# Crystals that contain oxygen compared by band gaps

We calculated the band gaps of 7 crystals that contain oxygen with G0W0@PBE in ABINIT 10.8.3, and the results are listed below. The atomic positions and cell shapes were relaxed in advance, using PBE. The mean atomic mass is included for reference and follows from the formula alone.

```
crystal  structure  mean atomic mass (u)  band gap (eV)
BaO       P6_3/mmc                    77          3.225
ScTaO4       P-4m2                    48          3.990
BaTiO3         R3m                    47          4.297
TiPbSO2       P4mm                    64          2.382
BaO         P4/nmm                    77          3.902
Y2O3         P-3m1                    45          5.705
CaTiO3        Amm2                    27          4.129
```

A higher mean atomic mass mostly goes with a smaller band gap in this table, although the trend is not strict. Not all crystals follow this pattern. The mean atomic mass is higher for BaO (P4/nmm) (77 u) than for TiPbSO2 (64 u), whereas the band gap of BaO (P4/nmm) (3.902 eV) is larger than that of TiPbSO2 (2.382 eV). Looking down the band gap column, the largest value belongs to Y2O3 (5.705 eV) and the smallest to TiPbSO2 (2.382 eV).